### A table of mean nearest-neighbour distance, density and formation energy for crystals that contain carbon

I calculated the mean nearest-neighbour distance, density and formation energy of 20 crystals that contain carbon with MACE-MPA-0. The program used was MACE. The results are collected in the table. The calculations did not produce the mean atomic mass. It was worked out from the formula.

```
crystal     structure  mean nearest-neighbour distance (Å)  mean atomic mass (u)  density (g/cm³)  formation energy (eV/atom)
SiC3              R3m                                1.650                 16.03              3.2                      0.4391
CaHfB4C4         P4/m                                1.731                 30.99              5.5                     -0.2963
Al2Ga2CO4          Cc                                1.831                 29.94              3.8                     -1.9240
Si5C3             R3m                                1.888                 22.06              3.0                      0.2019
HfTi2Si3C6       P31m                                1.919                 35.88              4.9                     -0.1208
TaVBe2C2        P-6m2                                1.953                 45.66              8.9                     -0.2927
TiSn2C3          P3m1                                1.990                 53.55              6.1                      0.9635
SiPbC2            R3m                                1.996                 64.83              7.4                      0.7456
Ta2CN            P3m1                                2.026                 96.98             12.4                     -0.4598
Mo2C             Pbcn                                2.101                 67.97              9.1                     -0.1649
HfV2CN2          P3m1                                2.114                 53.40              9.0                     -1.0244
Ta2NbC3          Ima2                                2.148                 81.81             10.9                     -0.0899
TiNbCN            R3m                                2.159                 41.70              6.6                     -1.0755
Zr3Ti3C4         P3m1                                2.186                 46.53              5.4                     -0.6732
Ta2Nb2CN3        P3m1                                2.199                 75.22             11.4                     -0.9173
NbWCN            Pmm2                                2.212                 75.69             11.8                     -0.4056
Hf2Ta3WC6          Cm                                2.212                 96.31             14.0                     -0.6784
HfTaC2         P4/nmm                                2.243                 95.87             13.5                     -0.8640
GeSnPb5C5          Cm                                2.302                107.28              8.8                      1.1756
Ta4C            Pm-3m                                2.333                147.16             15.3                     -0.1471
```

The largest mean nearest-neighbour distance in the table belongs to Ta4C (2.333 Å). The smallest mean nearest-neighbour distance belongs to SiC3 (1.650 Å). Most crystals with a higher mean atomic mass also show a larger mean nearest-neighbour distance. This does not have to hold for every pair. Comparing SiPbC2 and TiNbCN shows an exception. The mean atomic mass is higher for SiPbC2 (64.83 u) than for TiNbCN (41.70 u). The mean nearest-neighbour distance, however, is smaller for SiPbC2 (1.996 Å) than for TiNbCN (2.159 Å). Likewise, Ta2CN and Zr3Ti3C4 go against the tendency. The mean atomic mass is higher for Ta2CN (96.98 u) than for Zr3Ti3C4 (46.53 u). The mean nearest-neighbour distance of Ta2CN (2.026 Å) is nevertheless smaller than that of Zr3Ti3C4 (2.186 Å). Some of these crystals exist only on paper. Calculations like ours cannot show whether all of them can be made.